The density, minimum direct gap and mean nearest-neighbour distance below were calculated for 14 crystals that contain carbon with MS2, using VASP 6.6.1. Unlike the other columns, mean atomic mass is taken from the formula rather than calculated.

```json
[
  {"crystal": "ZrC (zinc blende)", "density (g/cm³)": 5.248, "minimum direct gap (eV)": 0.627, "mean atomic mass (u)": 51.6, "mean nearest-neighbour distance (Å)": 2.1973},
  {"crystal": "TiC (zinc blende)", "density (g/cm³)": 3.785, "minimum direct gap (eV)": 0.576, "mean atomic mass (u)": 29.9, "mean nearest-neighbour distance (Å)": 2.0434},
  {"crystal": "SnC (zinc blende)", "density (g/cm³)": 6.781, "minimum direct gap (eV)": 0.707, "mean atomic mass (u)": 65.4, "mean nearest-neighbour distance (Å)": 2.1825},
  {"crystal": "CaCN2 (R-3m)", "density (g/cm³)": 2.292, "minimum direct gap (eV)": 4.551, "mean atomic mass (u)": 20.0, "mean nearest-neighbour distance (Å)": 1.5380},
  {"crystal": "Si5GeSnC5 (R3)", "density (g/cm³)": 4.314, "minimum direct gap (eV)": 2.550, "mean atomic mass (u)": 32.7, "mean nearest-neighbour distance (Å)": 1.9438},
  {"crystal": "Cs2PtC2 (P-3m1)", "density (g/cm³)": 5.525, "minimum direct gap (eV)": 1.306, "mean atomic mass (u)": 97.0, "mean nearest-neighbour distance (Å)": 2.2316},
  {"crystal": "HfC (zinc blende)", "density (g/cm³)": 10.113, "minimum direct gap (eV)": 0.379, "mean atomic mass (u)": 95.3, "mean nearest-neighbour distance (Å)": 2.1657},
  {"crystal": "SiC (zinc blende)", "density (g/cm³)": 3.231, "minimum direct gap (eV)": 4.868, "mean atomic mass (u)": 20.0, "mean nearest-neighbour distance (Å)": 1.8845},
  {"crystal": "CaAs2C (R-3m)", "density (g/cm³)": 2.775, "minimum direct gap (eV)": 0.921, "mean atomic mass (u)": 50.5, "mean nearest-neighbour distance (Å)": 2.0836},
  {"crystal": "Zr3Si5C8 (P-4)", "density (g/cm³)": 4.284, "minimum direct gap (eV)": 0.613, "mean atomic mass (u)": 31.9, "mean nearest-neighbour distance (Å)": 1.9521},
  {"crystal": "SiC (P6_3mc)", "density (g/cm³)": 3.232, "minimum direct gap (eV)": 3.683, "mean atomic mass (u)": 20.0, "mean nearest-neighbour distance (Å)": 1.8824},
  {"crystal": "CsLuC2O6 (C2/c)", "density (g/cm³)": 4.705, "minimum direct gap (eV)": 5.153, "mean atomic mass (u)": 42.8, "mean nearest-neighbour distance (Å)": 1.5461},
  {"crystal": "CaP2C (R-3m)", "density (g/cm³)": 1.748, "minimum direct gap (eV)": 1.127, "mean atomic mass (u)": 28.5, "mean nearest-neighbour distance (Å)": 1.9681},
  {"crystal": "Rb2PtC2 (P-3m1)", "density (g/cm³)": 4.900, "minimum direct gap (eV)": 1.102, "mean atomic mass (u)": 78.0, "mean nearest-neighbour distance (Å)": 2.1685}
]
```

Mean nearest-neighbour distance ranges from 1.5380 Å for CaCN2 to 2.2316 Å for Cs2PtC2. By and large, the crystals with the larger mean nearest-neighbour distance are also those with the higher mean atomic mass. CaP2C and CsLuC2O6 break the pattern. The mean nearest-neighbour distance of CaP2C is larger (1.9681 Å against 1.5461 Å), but its mean atomic mass is lower (28.5 u against 42.8 u). ZrC and HfC are another exception. ZrC has the larger mean nearest-neighbour distance (2.1973 Å against 2.1657 Å), yet its mean atomic mass is lower than that of HfC (51.6 u against 95.3 u). Mean nearest-neighbour distance shows no steady trend down the group: TiC 2.0434 Å, ZrC 2.1973 Å, HfC 2.1657 Å.